**Numerical results for single layers: ionisation energy, electron affinity and band gap**

Listed below are 11 single layers with their ionisation energy, electron affinity and band gap, calculated in GPAW at the PW91 level. The geometries had been relaxed with PBE before the present calculations.

```
crystal,ionisation energy (eV),electron affinity (eV),band gap (eV)
Nb2InBiSe4S4,5.8,5.37,0.4
MgHgCl4,7.7,5.04,2.7
GeBiSbS4,6.0,4.97,1.0
GaBi2SbTe6,5.1,4.90,0.2
CrBr3,6.4,4.81,1.6
PtS2,6.4,4.68,1.7
Pt3Se4S2,5.9,4.48,1.5
Sb2S3,5.6,4.36,1.2
GaInSe2,5.7,4.24,1.4
GeBiSbTe4,5.1,4.24,0.9
GeSe,4.7,3.48,1.2
```

As a tendency, the crystals with the higher ionisation energies also have the larger band gaps. Nb2InBiSe4S4 and GeSe depart from this tendency. The ionisation energy of Nb2InBiSe4S4 is higher (5.8 eV against 4.7 eV), but its band gap is smaller (0.4 eV against 1.2 eV). For the 4 crystals that contain bismuth, the mean band gap is 0.6 eV. The remaining entries average 1.6 eV.